# Survey of maximum gap near the Fermi level and defect formation energy across point defects in crystals that contain aluminium

This section reports calculated maximum gap near the Fermi level and defect formation energy for 17 point defects in crystals that contain aluminium. All values come from PBEsol calculations carried out in GPAW.

| crystal | crystal structure | defect | max. gap near the Fermi level (eV) | defect formation energy (eV) |
|---|---|---|---|---|
| Al2CdS4 | I-4 | Al vacancy (site 1 of 2), cell of 34 atoms | 1.323 | 5.613 |
| ScAl3O6 | P-3m1 | Sc-on-Al antisite (5-fold site), cell of 40 atoms | 4.142 | -0.204 |
| AlFeBi2O6 | R3 | Fe-on-Al antisite, cell of 40 atoms | 0.204 | 4.446 |
| Al2S3 | R-3c | F interstitial, cell of 31 atoms | 2.010 | -0.353 |
| AlF3 | R-3c | Al vacancy, cell of 31 atoms | 7.271 | 3.879 |
| Al3Tl3SbAs2P3 | P31m | As vacancy, cell of 35 atoms | 0.325 | 2.848 |
| Al5SbAs2P2 | Imm2 | P vacancy (site 2 of 2), cell of 29 atoms | 0.321 | 4.112 |
| Al7Sb3As4 | R3m | As-on-Sb antisite (site 3 of 3), cell of 42 atoms | 0.556 | -0.719 |
| ScAlInN3 | P3m1 | Al-on-In antisite, cell of 24 atoms | 1.541 | -2.455 |
| Al2AsP | R3m | Al-on-P antisite, +1% biaxial strain in the (0001) plane, cell of 64 atoms | 0.364 | 3.985 |
| Al3SbAsP | P3m1 | As-on-P antisite, cell of 24 atoms | 0.366 | 0.162 |
| Al2O3 | R-3c | Al vacancy, cell of 39 atoms | 5.676 | 4.539 |
| Al3Ga2As5 | R3m | Al vacancy (site 3 of 3), cell of 29 atoms | 0.484 | 3.715 |
| Al2Se3 | R3 | Se interstitial, cell of 31 atoms | 0.598 | 1.951 |
| Al6SbAs3P2 | Cm | Sb-on-P antisite, cell of 36 atoms | 1.052 | 1.168 |
| ScAl2InO6 | R3 | In-on-Al antisite (site 1 of 2), cell of 40 atoms | 3.393 | 4.085 |
| Al4InSb5 | R3m | Al vacancy (site 1 of 4), cell of 29 atoms | 0.558 | 2.418 |

The defect formation energy ranges from -2.455 eV for the Al-on-In antisite in ScAlInN3 up to 5.613 eV for the Al vacancy in Al2CdS4. No clear relationship between the maximum gap near the Fermi level and the defect formation energy emerges from this table. Averaged over the 3 crystals that contain scandium, the defect formation energy is 0.475 eV. For the remaining crystals the average is 2.697 eV. A near match in maximum gap near the Fermi level, 0.364 eV for the Al-on-P antisite in Al2AsP and 0.366 eV for the As-on-P antisite in Al3SbAsP, does not carry over to the defect formation energy, which is 3.985 eV and 0.162 eV respectively. Defect energies are given for neutral defects, with atoms exchanged with the pure elements.